### Calculated values of density, minimum direct gap and mean nearest-neighbour distance for crystals with the rock-salt structure

Calculations with WC, carried out in Quantum ESPRESSO, gave the density, minimum direct gap and mean nearest-neighbour distance of 10 crystals with the rock-salt structure shown in the table. The mean atomic mass was not calculated but followed directly from the formula of each crystal.

| crystal | density (g/cm³) | minimum direct gap (eV) | mean atomic mass (u) | mean nearest-neighbour distance (Å) |
|---|---|---|---|---|
| KCl | 2.01 | 5.150 | 37.27 | 3.1331 |
| KBr | 2.78 | 4.366 | 59.50 | 3.2884 |
| NaBr | 3.24 | 4.046 | 51.45 | 2.9756 |
| RbBr | 3.39 | 4.285 | 82.69 | 3.4335 |
| CsBr | 3.76 | 4.423 | 106.41 | 3.6078 |
| CsI | 3.83 | 3.966 | 129.91 | 3.8328 |
| MgSe | 4.22 | 2.473 | 51.64 | 2.7293 |
| CsF | 4.77 | 5.692 | 75.95 | 2.9790 |
| MgTe | 4.87 | 2.258 | 75.95 | 2.9584 |
| GaN | 7.34 | 2.660 | 41.87 | 2.1157 |

- Crystals with a larger mean nearest-neighbour distance generally had a higher mean atomic mass, although the trend was not strict.
- Compared with MgSe, KCl had a larger mean nearest-neighbour distance (3.1331 Å against 2.7293 Å) but a lower mean atomic mass (37.27 u against 51.64 u), contrary to the trend.
- The largest mean nearest-neighbour distance in the set belonged to CsI, at 3.8328 Å, while GaN had the smallest mean nearest-neighbour distance, at 2.1157 Å.